This table collects 6 crystals that contain iodine. Their effective hole mass and minimum direct gap were calculated with CP2K 2026.2 at the PBE level. The structures used here were relaxed beforehand with PBE+D3(BJ).

| crystal | structure | hole mass (mₑ) | minimum direct gap (eV) |
|---|---|---|---|
| HfTiI8 | C2 | 0.63 | 1.03 |
| TiSnI8 | P2 | 0.69 | 0.49 |
| ZrHfI8 | P2 | 0.65 | 1.90 |
| ZrTiI8 | C2 | 0.62 | 1.05 |
| ZrTiI8 | P2 | 0.58 | 1.13 |
| ZrPbI2O2 | P4mm | 0.56 | 2.05 |

The effective hole mass spans from 0.56 mₑ for ZrPbI2O2 up to 0.69 mₑ for TiSnI8. On the whole, effective hole mass and minimum direct gap move in opposite directions here: a larger effective hole mass usually comes with a smaller minimum direct gap. An example that goes the other way: the effective hole mass of ZrHfI8 (0.65 mₑ) is larger than that of ZrTiI8 (C2) (0.62 mₑ), and still ZrHfI8 has a larger minimum direct gap, 1.90 eV compared with 1.05 eV.